**Crystals of space group Cm: calculated densities of states near the Fermi level**

The table below lists the densities of states near the Fermi level of 10 crystals of space group Cm, calculated with WC in GPAW. Before these calculations, all structures were relaxed with a different method, r2SCAN. Keep in mind that the mean atomic mass is taken from the formula and is not an output of the calculations.

```
crystal    DOS within 0.2 eV of the Fermi level (states/eV per atom)  mean atomic mass (u)
SiGe2C                                                          0.06                  46.3
WMo2Si5Ge                                                       0.10                  65.4
Si3Sn2C3                                                        0.14                  44.7
SiSn2C                                                          0.16                  69.4
TaNbN2                                                          0.27                  75.5
SiPb2C                                                          0.38                 113.6
Ni3SiSn3                                                        0.40                  80.0
PtW2Si3                                                         0.46                 107.8
TaW2Si3                                                         0.47                 105.5
VW2Si3                                                          0.52                  83.8
```

- The highest density of states near the Fermi level in the table, 0.52 states/eV per atom, is found for VW2Si3. At the other end, SiGe2C has the lowest density of states near the Fermi level, 0.06 states/eV per atom.
- There is a general trend for the density of states near the Fermi level and the mean atomic mass to rise together, although it does not hold for every crystal.
- The rule does not hold for every pair. Although VW2Si3 has the higher density of states near the Fermi level (0.52 states/eV per atom, compared with 0.38 states/eV per atom for SiPb2C), its mean atomic mass of 83.8 u is lower than the 113.6 u of SiPb2C.
- The density of states near the Fermi level grows steadily as we move down the group in SiGe2C 0.06 states/eV per atom, SiSn2C 0.16 states/eV per atom, SiPb2C 0.38 states/eV per atom.
- Mean density of states near the Fermi level: 0.18 states/eV per atom for the 4 crystals that contain carbon, 0.37 states/eV per atom for all others.